### Point defects in crystals that contain aluminium: maximum atomic spin moment and gap between filled and empty levels

Calculations with r2SCAN in the unnamed code supply the maximum atomic spin moment and gap between filled and empty levels of 8 point defects in crystals that contain aluminium, and these values make up the table below.

| crystal | crystal structure | defect | max. spin moment of an atom (μB) | gap between filled and empty levels (eV) |
|---|---|---|---|---|
| Al5HO8 | P6_3mc | Zn-doped, cell of 28 atoms | 0.208 | 0.000 |
| AlIn5Sb2P4 | P3m1 | S-doped, cell of 36 atoms | 0.195 | 0.000 |
| Al3Ga2InTe6 | – | Zn-doped, sheet, cell of 36 atoms | 0.114 | 0.256 |
| Al2InN3 | Cm | far pair of C dopants, cell of 36 atoms | 0.391 | 0.365 |
| AlN | wurtzite | far pair of Na dopants, cell of 48 atoms | 0.584 | 0.438 |
| AlGa2N3 | P6_3mc | Ga vacancy (site 2 of 2), cell of 47 atoms | 0.559 | 0.571 |
| ZnAlInSe4 | I-4 | N-doped, cell of 35 atoms | 0.590 | 0.580 |
| Sr4TaAlO8 | C2/m | 12.5% N | 0.627 | 1.259 |

On the whole, crystals with a larger gap between filled and empty levels also have a larger maximum atomic spin moment. Consider, as a counterexample, Zn-doped Al3Ga2InTe6 and Zn-doped Al5HO8. The gap between filled and empty levels is 0.256 eV for Zn-doped Al3Ga2InTe6 and 0.000 eV for Zn-doped Al5HO8, whereas the maximum atomic spin moment is 0.114 μB and 0.208 μB, so the maximum atomic spin moment of Zn-doped Al3Ga2InTe6 is smaller despite its larger gap between filled and empty levels.